Here are 13 films with (010) faces with their density of states near the Fermi level, surface energy, work function and mean nearest-neighbour distance. These values come from PBE calculations run in Quantum ESPRESSO.

```
crystal	crystal structure	film	DOS within 0.2 eV of the Fermi level (states/eV per atom)	surface energy (J/m²)	work function (eV)	mean nearest-neighbour distance (Å)
TaW2(010)	Fmmm	6.9 Å	0.928	3.1	4.8	2.7460
HgPd2Pt(010)	C2/m	4.4 Å	1.399	1.3	4.8	2.7412
TaNb(010)	Cmme	4.7 Å	1.424	2.2	4.5	2.7080
TaMo4(010)	Fmmm	6.8 Å	0.953	2.8	4.7	2.7053
PdPtGe2(010)	Pmn2_1	5.8 Å	0.575	1.2	4.7	2.5221
VSi(010)	Amm2	6.0 Å	0.705	2.1	4.0	2.4598
Al2Ni3Sb2(010)	Cm	3.9 Å	0.685	1.1	4.5	2.4214
TaVP2(010)	Imm2	8.2 Å	0.682	2.7	4.8	2.4112
NiPdGe2(010)	P2_1/m	5.3 Å	0.440	1.1	4.4	2.3721
ZrTa2C3(010)	Immm	6.8 Å	0.215	1.5	3.3	2.1972
ZrTiW2C4(010)	C2/m	4.7 Å	0.507	3.0	4.1	2.1090
FeCoB2(010)	Pmc2_1	7.9 Å	0.753	2.9	4.6	1.9072
MoSi2C3(010)	Imm2	14.5 Å	0.376	1.5	5.2	1.8707
```

Of all the entries, MoSi2C3(010) has the smallest mean nearest-neighbour distance (1.8707 Å), while TaW2(010) has the largest (2.7460 Å). As a rough rule, crystals with a larger mean nearest-neighbour distance here also tend to have a higher density of states near the Fermi level, though not in every case. PdPtGe2(010) and FeCoB2(010) go against the trend. The mean nearest-neighbour distance is larger for PdPtGe2(010) (2.5221 Å versus 1.9072 Å), but the density of states near the Fermi level of PdPtGe2(010) (0.575 states/eV per atom) is lower than that of FeCoB2(010) (0.753 states/eV per atom).